## Crystals that contain niobium and their effective hole mass and minimum direct gap

This page gathers effective hole mass and minimum direct gap for 16 crystals that contain niobium. None of these numbers are measured. They come from PBE calculations run in GPAW.

| crystal | structure | hole mass (mₑ) | minimum direct gap (eV) |
|---|---|---|---|
| Nb2MnCoSb2 | R3m | 0.611 | 0.30 |
| NaLiTaNbSe6 | R3 | 0.572 | 0.61 |
| TaNbSe5 | Pmn2_1 | 0.642 | 0.67 |
| TaNbSe5 | Cm | 1.143 | 0.68 |
| NaLiNbVS6 | R3 | 0.874 | 0.77 |
| TaNbS5 | Pmn2_1 | 0.983 | 0.95 |
| NbInC2 | P6_3mc | 0.697 | 0.99 |
| NbSi2BiO8 | I-4m2 | 0.584 | 1.02 |
| NbBiO4 | P2/c | 0.844 | 2.07 |
| LaNbO4 | Cmmm | 1.355 | 2.36 |
| Li2NbAsO6 | R-3 | 2.169 | 2.66 |
| TaNbO5 | Pmn2_1 | 2.306 | 2.90 |
| NbAlO4 | I4_1/a | 1.046 | 3.04 |
| Y6TaNbO14 | C2/m | 1.762 | 3.08 |
| YMg4NbO8 | I-4 | 3.942 | 3.19 |
| Li2TaNbO6 | C2 | 1.580 | 3.71 |

On the whole, a larger effective hole mass goes with a larger minimum direct gap in this table. Expect some exceptions. An example that breaks the pattern: TaNbSe5 (Cm) (effective hole mass 1.143 mₑ, minimum direct gap 0.68 eV) and NbSi2BiO8 (effective hole mass 0.584 mₑ, minimum direct gap 1.02 eV). Although the effective hole mass of TaNbSe5 (Cm) is larger, its minimum direct gap is smaller. Taking only the 9 crystals that contain oxygen, the mean effective hole mass comes to 1.732 mₑ. The rest of the table gives 0.789 mₑ.